Calculated change in volume per atom, distance to the site's neighbours and substitution energy for cadmium-doped crystals

We look at 6 cadmium-doped crystals. Their change in volume per atom, distance to the site's neighbours and substitution energy were calculated with LDA. The code was GPAW.

```
crystal   crystal structure                                                               defect  change in volume (%)  mean distance to neighbours (Å)  substitution energy (eV)
Li2AgSn             Heusler                                           Cd-doped, cell of 32 atoms                 -0.33                            2.726                      0.23
Li5InTl                 R3m                                           Cd-doped, cell of 28 atoms                 -0.25                            2.992                      0.38
GaCuSe2               I-42d                                           Cd-doped, cell of 32 atoms                  0.97                            2.558                      0.61
AlIn5As6               P3m1                                           Cd-doped, cell of 36 atoms                 -0.43                            2.567                      0.74
GaP                     R3m  Cd-doped, +1.6% biaxial strain in the (111) plane, cell of 32 atoms                  0.36                            2.491                      1.20
NaBiF4                 R-3m                                           Cd-doped, cell of 24 atoms                 -3.96                            2.335                      2.48
```

Compare substitution energy and distance to the site's neighbours. In most cases, the crystal with the higher substitution energy has the smaller distance to the site's neighbours. Compare Cd-doped Li5InTl with Cd-doped Li2AgSn. Cd-doped Li5InTl has the higher substitution energy: 0.38 eV against 0.23 eV. Its distance to the site's neighbours is larger, though: 2.992 Å against 2.726 Å. The substitution energy ranges from 0.23 eV for Cd-doped Li2AgSn to 2.48 eV for Cd-doped NaBiF4. We treat neutral defects only. Atoms are exchanged with the pure elements.